We compute the elastic constant C12, volume per atom and formation energy of 11 crystals of three elements with PET-OMat-S, using UPET 0.3.1, and collect the results in the table below. We obtain the mean atomic mass from the chemical formula, not from the calculations.

```json
[
  {"crystal": "InTlTe2", "structure": "I4/mcm", "C12 (GPa)": 15, "volume per atom (Å³)": 34.901, "mean atomic mass (u)": 143.6, "formation energy (eV/atom)": -0.386},
  {"crystal": "Cu3SbTe4", "structure": "I-42m", "C12 (GPa)": 43, "volume per atom (Å³)": 28.564, "mean atomic mass (u)": 102.8, "formation energy (eV/atom)": -0.072},
  {"crystal": "Zr2HfAl", "structure": "Heusler", "C12 (GPa)": 98, "volume per atom (Å³)": 20.968, "mean atomic mass (u)": 97.0, "formation energy (eV/atom)": -0.090},
  {"crystal": "In2Ni3Cu3", "structure": "R-3m", "C12 (GPa)": 110, "volume per atom (Å³)": 13.590, "mean atomic mass (u)": 74.5, "formation energy (eV/atom)": -0.004},
  {"crystal": "Mn3In2Co3", "structure": "P-4m2", "C12 (GPa)": 107, "volume per atom (Å³)": 14.298, "mean atomic mass (u)": 71.4, "formation energy (eV/atom)": 0.162},
  {"crystal": "TaMo2N3", "structure": "P-6m2", "C12 (GPa)": 210, "volume per atom (Å³)": 10.436, "mean atomic mass (u)": 69.1, "formation energy (eV/atom)": -0.645},
  {"crystal": "AlCuRh", "structure": "P3m1", "C12 (GPa)": 100, "volume per atom (Å³)": 13.726, "mean atomic mass (u)": 64.5, "formation energy (eV/atom)": -0.290},
  {"crystal": "AlInSi", "structure": "half-Heusler", "C12 (GPa)": 47, "volume per atom (Å³)": 22.812, "mean atomic mass (u)": 56.6, "formation energy (eV/atom)": 0.297},
  {"crystal": "Y2Sc2Si3", "structure": "P-6m2", "C12 (GPa)": 60, "volume per atom (Å³)": 25.491, "mean atomic mass (u)": 50.3, "formation energy (eV/atom)": -0.391},
  {"crystal": "Li2AgP", "structure": "P6_3/mmc", "C12 (GPa)": 60, "volume per atom (Å³)": 15.641, "mean atomic mass (u)": 38.2, "formation energy (eV/atom)": -0.511},
  {"crystal": "Si4GeC5", "structure": "R3m", "C12 (GPa)": 95, "volume per atom (Å³)": 10.813, "mean atomic mass (u)": 24.5, "formation energy (eV/atom)": -0.127}
]
```

The volume per atom and the elastic constant C12 run in opposite directions: where the volume per atom is larger, the elastic constant C12 is usually lower. Compared with Si4GeC5, Mn3In2Co3 has a larger volume per atom (14.298 Å³ against 10.813 Å³), yet a higher elastic constant C12 (107 GPa against 95 GPa), contrary to the trend.